How point defects in crystals that contain nitrogen differ in maximum atomic spin moment and maximum gap near the Fermi level

For 7 point defects in crystals that contain nitrogen, the maximum atomic spin moment and maximum gap near the Fermi level shown below come from calculations with PBE, run in CP2K 2026.2. Before these calculations, the crystal structures had been relaxed with PBEsol.

| crystal | crystal structure | defect | max. spin moment of an atom (μB) | max. gap near the Fermi level (eV) |
|---|---|---|---|---|
| AlN | zinc blende | C-doped, cell of 32 atoms | 0.49 | 2.5 |
| Mg4Si3SnN8 | P-4 | H interstitial, cell of 33 atoms | 0.56 | 2.1 |
| Sc2Al3InN6 | P31m | C-doped, cell of 36 atoms | 0.53 | 2.1 |
| Si3N4 | I-43d | Si-on-N antisite, cell of 28 atoms | 0.72 | 1.8 |
| Al2GaInN4 | P-42m | C-doped, cell of 32 atoms | 0.52 | 1.2 |
| ZnCdC4S4N4 | I-4 | C vacancy, cell of 27 atoms | 1.14 | 0.8 |
| Ge3N4 | I-43d | Ge vacancy, cell of 27 atoms | 0.78 | 0.8 |

By and large, the larger the maximum atomic spin moment, the smaller the maximum gap near the Fermi level. Not every pair fits. With a maximum atomic spin moment of 0.56 μB, the H interstitial in Mg4Si3SnN8 is ahead of C-doped Al2GaInN4 at 0.52 μB, but its maximum gap near the Fermi level of 2.1 eV is larger than the 1.2 eV of C-doped Al2GaInN4. In maximum atomic spin moment, C-doped Sc2Al3InN6 and C-doped Al2GaInN4 hardly differ (0.53 μB and 0.52 μB), yet the maximum gap near the Fermi level of C-doped Sc2Al3InN6 is 2.1 eV while that of C-doped Al2GaInN4 is 1.2 eV.